Included here are 13 crystals that contain oxygen, each with its birefringence and shear modulus. The calculations were carried out in the unnamed code at the PBEsol level.

<table>
<tr><th>crystal</th><th>birefringence, extraordinary less ordinary index</th><th>shear modulus (GPa)</th></tr>
<tr><td>TiO2 (P6_222)</td><td>0.0355</td><td>13.2</td></tr>
<tr><td>Ba4CaO5 (I4/m)</td><td>0.0039</td><td>39.3</td></tr>
<tr><td>KLiTa2O6 (Fm-3m)</td><td>0.0000</td><td>119.9</td></tr>
<tr><td>LiRePb2O6 (Fm-3m)</td><td>0.0000</td><td>41.5</td></tr>
<tr><td>BaSrZrPdO6 (F-43m)</td><td>0.0000</td><td>94.6</td></tr>
<tr><td>Ba3HfTi2O9 (P-3m1)</td><td>−0.0082</td><td>111.1</td></tr>
<tr><td>La2O3 (P-3m1)</td><td>−0.0161</td><td>43.7</td></tr>
<tr><td>Rb2KTa2NbO9 (P3m1)</td><td>−0.0502</td><td>40.8</td></tr>
<tr><td>LaYV2O8 (I-4)</td><td>−0.0855</td><td>53.6</td></tr>
<tr><td>ThHf2O6 (P-31m)</td><td>−0.1201</td><td>71.1</td></tr>
<tr><td>ZrHfO4 (P-4m2)</td><td>−0.1209</td><td>70.0</td></tr>
<tr><td>YCuO2 (R-3m)</td><td>−0.1359</td><td>35.6</td></tr>
<tr><td>CaBiAsO6 (P312)</td><td>−0.3600</td><td>49.3</td></tr>
</table>

There is no discernible trend connecting shear modulus with birefringence in this set. Of the crystals in the table, 3 contain hafnium. Their mean shear modulus is 84.1 GPa, whereas the others average 53.1 GPa.